Below are density, transverse speed of sound and elastic constant C44 of 10 crystals that contain boron. All values come from AM05 calculations run in SIESTA.

```
crystal    structure  density (g/cm³)  transverse speed of sound (km/s)  C44 (GPa)
BP       zinc blende              2.9                             7.325      183.5
AlB3P4         P-43m              2.7                             6.102      119.1
GaBN2          P-4m2              5.3                             5.813      216.1
GaB3P4         P-43m              3.4                             5.722      130.1
GaBP2          P-4m2              3.8                             4.733      100.6
Zr2BC           R-3m              6.3                             4.315      153.8
BSb         wurtzite              6.1                             3.783       71.5
TaB        rock salt             13.5                             3.627      131.0
BAsO4            I-4              3.6                             3.326       50.1
BBiO4            I-4              5.7                             1.480       16.0
```

As a rule, though not without exceptions, a crystal with a higher transverse speed of sound also has a higher elastic constant C44. Not every pair follows this. For AlB3P4 the transverse speed of sound is 6.102 km/s, for Zr2BC it is 4.315 km/s, yet the elastic constant C44 of AlB3P4, at 119.1 GPa, is lower than the 153.8 GPa of Zr2BC. TaB and GaBP2 give one more exception. Although the transverse speed of sound of GaBP2 is higher (4.733 km/s compared with 3.627 km/s), the elastic constant C44 of GaBP2 is lower: 100.6 GPa compared with 131.0 GPa for TaB.